This table holds mean nearest-neighbour distance, transverse speed of sound and longitudinal speed of sound of 9 crystals of space group P-43m, each computed with PET-MAD-S 1.6 using UPET 0.3.1.

| crystal | mean nearest-neighbour distance (Å) | transverse speed of sound (km/s) | longitudinal speed of sound (km/s) |
|---|---|---|---|
| Hg4SeS3 | 2.589 | 1.28 | 3.01 |
| Cu4I3Br | 2.530 | 1.59 | 3.41 |
| Cd4TeSe3 | 2.690 | 1.60 | 3.38 |
| Cd4Se3S | 2.597 | 1.69 | 3.66 |
| In4AsP3 | 2.572 | 2.39 | 4.50 |
| Li4Zn4Sb3P | 2.585 | 2.67 | 4.40 |
| Ti4PdPt3Si4 | 2.535 | 2.95 | 5.74 |
| Ga4AsP3 | 2.377 | 3.24 | 5.53 |
| Al4AsP3 | 2.387 | 4.08 | 7.09 |

- The longitudinal speed of sound and the transverse speed of sound tend to rise together, with some exceptions.
- Cu4I3Br and Cd4TeSe3 run against this: Cu4I3Br has the higher longitudinal speed of sound (3.41 km/s against 3.38 km/s), yet its transverse speed of sound is lower, 1.59 km/s against 1.60 km/s.
- Going down the group in Al4AsP3 4.08 km/s, Ga4AsP3 3.24 km/s, In4AsP3 2.39 km/s, the transverse speed of sound goes down at each step.